Results for point defects in crystals that contain aluminium: distance to the site's neighbours, change in volume per atom and maximum gap near the Fermi level

For 12 point defects in crystals that contain aluminium, the table shows distance to the site's neighbours, change in volume per atom and maximum gap near the Fermi level. These are results of LDA calculations run in SIESTA.

```
crystal     crystal structure                      defect  mean distance to neighbours (Å)  change in volume (%)  max. gap near the Fermi level (eV)
GaAlSb2                   R3m                    14.3% Zn                            2.607                 -0.51                               0.480
InAlSb2                  P3m1                      25% Zn                            2.613                 -3.14                               0.552
Sc3Al2N5                 R-3m                       20% O                            2.202                  0.10                               0.686
AlGa2In2N5               Imm2                       20% C                            2.065                  2.64                               0.743
AlIn5P6                    Pm  Hg-doped, cell of 24 atoms                            2.502                 -0.48                               0.819
Al2InN3                Cmc2_1                     16.7% O                            1.972                  2.40                               1.080
AlIn3P4                   R3m  Zn-doped, cell of 32 atoms                            2.391                 -0.49                               1.142
Ba2AlSbO6               Fm-3m  Zn-doped, cell of 40 atoms                            2.032                  1.90                               1.311
Al3InAs4                P-43m  Si-doped, cell of 32 atoms                            2.448                  0.11                               1.332
Al3InO6                    R3                     16.7% N                            2.002                  2.28                               2.611
GaAlN2                  P-4m2                      25% Ge                            1.931                  1.18                               2.666
ScAlGa2O6                  R3                     8.33% N                            2.013                  1.26                               3.139
```

On the whole, the change in volume per atom is smaller where the distance to the site's neighbours is larger. One exception: AlGa2In2N5 with 20% C has a larger distance to the site's neighbours than GaAlN2 with 25% Ge, 2.065 Å against 1.931 Å, but a larger change in volume per atom, 2.64 % against 1.18 %. At the top of the range in change in volume per atom stands AlGa2In2N5 with 20% C, with 2.64 %. At the bottom stands InAlSb2 with 25% Zn, with -3.14 %. GaAlSb2 with 14.3% Zn (2.607 Å) and InAlSb2 with 25% Zn (2.613 Å) are close in distance to the site's neighbours, yet their change in volume per atom values, -0.51 % and -3.14 %, differ clearly. Among the crystals, the 3 that contain oxygen average 1.81 % in change in volume per atom. The others average 0.20 %.